For each of 10 crystals that contain gallium, the table lists the effective hole mass, band gap and effective electron mass. These are computed values, obtained with r2SCAN+rVV10 as implemented in the unnamed plane-wave code.

```
crystal            hole mass (mₑ)  band gap (eV)  electron mass (mₑ)
TiGaCl6 (R3)                3.818           0.49               2.847
Ga2NCl (P-6m2)              1.412           0.36               0.630
LaAl2GaO6 (R3)              2.071           4.75               0.395
Al3GaInP5 (R3m)             0.359           1.39               0.352
AlGaIn2O6 (R3)              1.677           2.88               0.262
Ga3SeS2 (C2/m)              0.404           1.78               0.197
Ga2AsP (P3m1)               0.187           1.46               0.180
GaInSeS (P-6m2)             0.487           1.15               0.174
Ga5InN6 (P3m1)              0.600           1.17               0.160
Ga3InTeSe3 (P3m1)           0.243           0.85               0.132
```

For this set of crystals, the band gap and the effective electron mass appear to vary independently of each other. The band gap ranges from 0.36 eV for Ga2NCl to 4.75 eV for LaAl2GaO6.